SIESTA calculations at the PBE level supplied the Fermi velocities of the 9 crystals that contain cobalt collected here. The atomic positions and cell shapes were taken from LDA relaxations done beforehand. The mean atomic mass is not a calculated result. It follows directly from the chemical formula.

```
crystal	mean Fermi velocity (×10⁵ m/s)	mean atomic mass (u)
MnCo2Si (Heusler)	5.37	50.2
Mn2CoRu (Pmmm)	2.55	67.5
FeCoNiPt (P4mm)	2.88	92.1
CoNiP2 (P4/mmm)	3.94	44.9
TaCoNiSi (P4mm)	2.42	81.7
Fe2CoNi (Pmmm)	2.77	57.3
CoNiSiSn (P4mm)	3.38	66.1
CoSi2 (fluorite)	7.58	38.4
CoNiSiGe (P4mm)	3.44	54.6
```

TaCoNiSi has the lowest Fermi velocity in the set, 2.42 ×10⁵ m/s, while that of CoSi2 is the highest, at 7.58 ×10⁵ m/s. As a rule, though not without exceptions, the mean atomic mass is lower where the Fermi velocity is higher. The rule does not hold for every pair. FeCoNiPt has a higher Fermi velocity than Mn2CoRu (2.88 ×10⁵ m/s against 2.55 ×10⁵ m/s), yet a higher mean atomic mass (92.1 u against 67.5 u).